Crystals of space group R-3: calculated densities

Using ABINIT with PBE, I obtained densities for 17 crystals of space group R-3. These are listed in the table. Unlike the other values, the mean atomic mass follows from the formula alone.

| crystal | density (g/cm³) | mean atomic mass (u) |
|---|---|---|
| La2WO6 | 4.96 | 62.0 |
| CaMgC2O6 | 2.78 | 18.4 |
| LiBiO3 | 6.67 | 52.8 |
| MgCdC2O6 | 3.98 | 25.7 |
| La2MoO6 | 4.21 | 52.2 |
| Y2AlGaO6 | 5.68 | 37.1 |
| TaAg2SbO6 | 8.27 | 61.4 |
| ZnSnO3 | 6.50 | 46.4 |
| Cs2SnH6O6 | 3.94 | 32.4 |
| MgSiO3 | 3.69 | 20.1 |
| LiAsO3 | 4.32 | 26.0 |
| ZnGeO3 | 6.03 | 37.2 |
| Li2TaSbO6 | 6.35 | 41.3 |
| Si | 2.56 | 28.1 |
| La2TeO6 | 5.91 | 55.7 |
| CaMgGe2O6 | 4.03 | 30.6 |
| CaMgSi2O6 | 3.14 | 21.7 |

The highest density in the table belongs to TaAg2SbO6 (8.27 g/cm³), the lowest to Si (2.56 g/cm³). On the whole, a higher density goes with a higher mean atomic mass in this table. ZnSnO3 and La2WO6 are an exception. ZnSnO3 has the higher density (6.50 g/cm³ against 4.96 g/cm³). Yet its mean atomic mass is lower, at 46.4 u against 62.0 u. Why is La2WO6 less dense than ZnSnO3 when its atoms are heavier? They take up more room, 20.8 Å³ per atom compared with 11.9 Å³, and density is mean atomic mass over volume per atom. Among the entries, 3 crystals contain silicon. Their mean density comes to 3.13 g/cm³, while the remaining crystals give 5.26 g/cm³.